**On the elastic constant C12, minimum optical phonon frequency, volume per atom and longitudinal speed of sound of crystals that contain antimony**

The table below lists the elastic constant C12, minimum optical phonon frequency, volume per atom and longitudinal speed of sound of 9 crystals that contain antimony. All values were calculated with PET-MAD-S 1.6 in UPET.

| crystal | structure | C12 (GPa) | min. optical phonon at Γ (cm⁻¹) | volume per atom (Å³) | longitudinal speed of sound (km/s) |
|---|---|---|---|---|---|
| LaYSb2 | P4/mmm | 53.78 | 51 | 32.637 | 4.0 |
| NaSrSb | P-62m | 14.66 | 79 | 31.699 | 3.8 |
| GaIn2Sb3 | P3m1 | 27.96 | 36 | 33.017 | 3.7 |
| B8Sb3As2P3 | P3m1 | 69.08 | 54 | 14.562 | 7.5 |
| K2Ge2SbP | P3m1 | 22.77 | 43 | 28.574 | 4.0 |
| In5Sb4As | I-4m2 | 20.52 | 38 | 33.560 | 3.7 |
| CuAuSnSb | P3m1 | 68.67 | 71 | 21.071 | 3.5 |
| InBSbP | P3m1 | 45.91 | 68 | 21.706 | 5.0 |
| K2TaSbO6 | P4/mmm | 64.39 | 36 | 12.625 | 7.4 |

The elastic constant C12 is highest for B8Sb3As2P3 (69.08 GPa). It is lowest for NaSrSb (14.66 GPa). Where the volume per atom is larger, the elastic constant C12 is usually lower.

Compare LaYSb2 with K2Ge2SbP. The volume per atom is 32.637 Å³ for LaYSb2 and 28.574 Å³ for K2Ge2SbP. The elastic constant C12, however, is 53.78 GPa for LaYSb2 and 22.77 GPa for K2Ge2SbP, so it is higher for LaYSb2. With a volume per atom of 32.637 Å³, LaYSb2 is close to GaIn2Sb3 at 33.017 Å³. Its elastic constant C12 of 53.78 GPa, however, lies well apart from the 27.96 GPa of GaIn2Sb3.